### Calculated interlayer binding energy, layer spacing and mean nearest-neighbour distance for sheets that contain tellurium

Scope: 12 sheets that contain tellurium. Quantities: interlayer binding energy, layer spacing and mean nearest-neighbour distance. All were calculated with r2SCAN+D3(BJ) in VASP.

| crystal | form | binding energy of the two layers (J/m²) | layer spacing (Å) | mean nearest-neighbour distance (Å) |
|---|---|---|---|---|
| HgPbTe2 | turned 180°, Te over Te | 0.15 | 9.44 | 2.888 |
| Bi2Te2Se | turned 180°, Te over Se | 0.18 | 11.25 | 3.016 |
| Bi2Te2S | turned 180°, Te over Te | 0.18 | 11.08 | 3.015 |
| SnTeS | turned 180°, Te over S | 0.19 | 7.11 | 2.726 |
| ScSbTe3 | turned 180°, Te over Te | 0.20 | 11.07 | 2.932 |
| ZnSnTe2 | turned 180°, Te over a hollow | 0.27 | 8.32 | 2.706 |
| MoTeS | parallel, Te over S | 0.30 | 7.21 | 2.519 |
| HfTeSe | turned 180°, Se over Hf | 0.31 | 6.59 | 2.736 |
| BiSbTe2Se | parallel, Te over Se | 0.31 | 10.24 | 3.011 |
| NbTeSe | parallel, Se over a hollow | 0.44 | 6.71 | 2.665 |
| Ti2PTe2 | turned 180°, Te over P | 0.45 | 9.66 | 2.592 |
| WTeS | parallel, S over W | 0.45 | 6.63 | 2.523 |

The trend is negative. Crystals whose interlayer binding energy is higher usually show a smaller mean nearest-neighbour distance. Compare BiSbTe2Se and SnTeS. Interlayer binding energy: 0.31 J/m² and 0.19 J/m². Mean nearest-neighbour distance: 3.011 Å and 2.726 Å. So BiSbTe2Se has the higher interlayer binding energy but the larger mean nearest-neighbour distance. The same kind of exception occurs for NbTeSe and MoTeS. NbTeSe has the higher interlayer binding energy, 0.44 J/m² compared with 0.30 J/m². Its mean nearest-neighbour distance, however, is larger, 2.665 Å compared with 2.519 Å.